This entry records the band gap and lattice parameter a of 9 crystals with the rutile structure that contain oxygen. The values came from RPBE calculations run in VASP 6.6.1. Mean atomic masses were taken from the formulas, not from the calculations. With RPBE, calculated band gaps usually came out smaller than measured values.

| crystal | band gap (eV) | a (Å) | mean atomic mass (u) |
|---|---|---|---|
| WO2 | 0.0 | 5.03 | 71.95 |
| VO2 | 0.0 | 4.63 | 27.65 |
| GeO2 | 0.8 | 4.55 | 34.88 |
| MgO2 | 0.0 | 4.82 | 18.77 |
| SiO2 | 4.8 | 4.27 | 20.03 |
| TaO2 | 0.0 | 5.03 | 70.98 |
| SnO2 | 0.5 | 4.87 | 50.24 |
| TiO2 | 1.8 | 4.69 | 26.62 |
| NbO2 | 0.0 | 5.03 | 41.63 |

Crystals with a larger lattice parameter a mostly had a higher mean atomic mass as well. Against this tendency, the mean atomic mass of MgO2 (18.77 u) was lower than that of GeO2 (34.88 u), even though MgO2 had the larger lattice parameter a (4.82 Å against 4.55 Å).